Crystals that contain lithium and their formation energy, minimum direct gap and volume per atom

Below you will find 14 crystals that contain lithium. Their formation energy, minimum direct gap and volume per atom were computed with r2SCAN in VASP 6.6.1.

```
crystal                formation energy (eV/atom)  minimum direct gap (eV)  volume per atom (Å³)
LiBO2 (I-42d)                             -2.6082                      8.2                 7.128
Cs3RbLi2In2F12 (R3m)                      -3.0240                      6.3                16.520
Li7SbO6 (R3)                              -2.0735                      4.7                 9.130
LiNbO3 (C2/m)                             -2.7976                      3.6                11.902
LiNO3 (R3m)                               -0.9304                      3.0                10.962
Li4HN (I4_1/a)                            -0.4963                      2.8                 9.511
Li2ZnSnS4 (I-4)                           -1.0694                      2.7                21.273
LiInS2 (R-3m)                             -1.1070                      2.3                18.702
Li2AlInTe4 (I-4)                          -0.8289                      2.3                31.707
CsLiMoS4 (F-43m)                          -0.9694                      2.0                40.236
LiAlSi (half-Heusler)                     -0.2677                      2.0                17.203
Li2PtCl6 (Fm-3m)                          -1.0913                      1.9                23.772
LiGaC (P6_3/mmc)                           0.1544                      1.9                12.296
LiAuBr2 (R-3m)                            -0.8265                      1.7                22.657
```

The largest volume per atom in the table belongs to CsLiMoS4 (40.236 Å³). The smallest volume per atom belongs to LiBO2 (7.128 Å³). If you compare pairs of crystals, the one with the larger minimum direct gap mostly has the smaller volume per atom.

Compare Cs3RbLi2In2F12 with Li4HN: Cs3RbLi2In2F12 has a larger minimum direct gap (6.3 eV versus 2.8 eV), and still its volume per atom of 16.520 Å³ is larger than the 9.511 Å³ of Li4HN. The 4 crystals that contain oxygen have a mean volume per atom of 9.780 Å³. For the others the mean is 21.388 Å³.